The table below lists the mean nearest-neighbour distance, energy above the bulk and layer spacing of 6 sheets that contain chlorine, which we calculate with SevenNet-0+D3(BJ) in SevenNet.

| crystal | form | mean nearest-neighbour distance (Å) | energy above the bulk (J/m²) | layer spacing (Å) |
|---|---|---|---|---|
| CuSbPCl | 4 layers | 2.496 | 0.620 | 7.1291 |
| NbS2Cl2 | 2 layers | 2.334 | 0.341 | 6.0104 |
| BiTeCl | 3 layers | 2.991 | 0.261 | 6.3429 |
| CuCl2 | 4 layers | 2.277 | 0.210 | 5.6956 |
| MgZnCl4 | 4 layers | 2.468 | 0.186 | 5.9198 |
| Mg2Br3Cl | 2 layers | 2.609 | 0.170 | 6.2995 |

In most cases, a larger mean nearest-neighbour distance goes together with a larger layer spacing. One departure is seen for BiTeCl, whose mean nearest-neighbour distance of 2.991 Å is larger than the 2.496 Å of CuSbPCl, while its layer spacing of 6.3429 Å is smaller than the 7.1291 Å of CuSbPCl.